### Volume per atom and transverse speed of sound of crystals of space group C2/m

Here we look at 13 crystals of space group C2/m. The table shows their volume per atom and transverse speed of sound. We calculated these values with PET-OMat-S, using UPET 0.3.1.

```
crystal     volume per atom (Å³)  transverse speed of sound (km/s)
Ti5MoN6                      9.7                             4.861
Sc2Al3InN6                  10.9                             4.707
CoNi2B3                      7.9                             3.995
Mg2CdC3N6                   12.0                             3.185
Co2NiPtGe8                  16.1                             1.812
Sc5ZrN6                     11.6                             5.772
Ti2AlN3                      9.3                             5.899
K2BiSbTe4                   37.3                             1.691
HfTiN2                      10.8                             3.822
NbW6                        16.4                             2.659
HfNb4N5                     11.2                             3.577
VW2Si6                      13.4                             4.316
HfMo2N3                     10.7                             4.059
```

Let us start with the volume per atom. K2BiSbTe4 has the largest volume per atom in the table, at 37.3 Å³. CoNi2B3 has the smallest, at 7.9 Å³. There is a tendency in the table. Crystals with a larger volume per atom generally show a lower transverse speed of sound. It holds for most crystals, but not necessarily for all. Take Sc5ZrN6 and CoNi2B3 as a counterexample. Their volume per atom values are 11.6 Å³ and 7.9 Å³. Their transverse speed of sound values are 5.772 km/s and 3.995 km/s. So Sc5ZrN6 has the larger volume per atom, but its transverse speed of sound is higher. Likewise, VW2Si6 and HfTiN2 do not fit the tendency. The volume per atom of VW2Si6, 13.4 Å³, is larger than the 10.8 Å³ of HfTiN2. Even so, VW2Si6 has the higher transverse speed of sound. Its value is 4.316 km/s, while HfTiN2 has 3.822 km/s. Let us compare averages. The 8 crystals that contain nitrogen have a mean volume per atom of 10.8 Å³. The rest have a mean volume per atom of 18.2 Å³.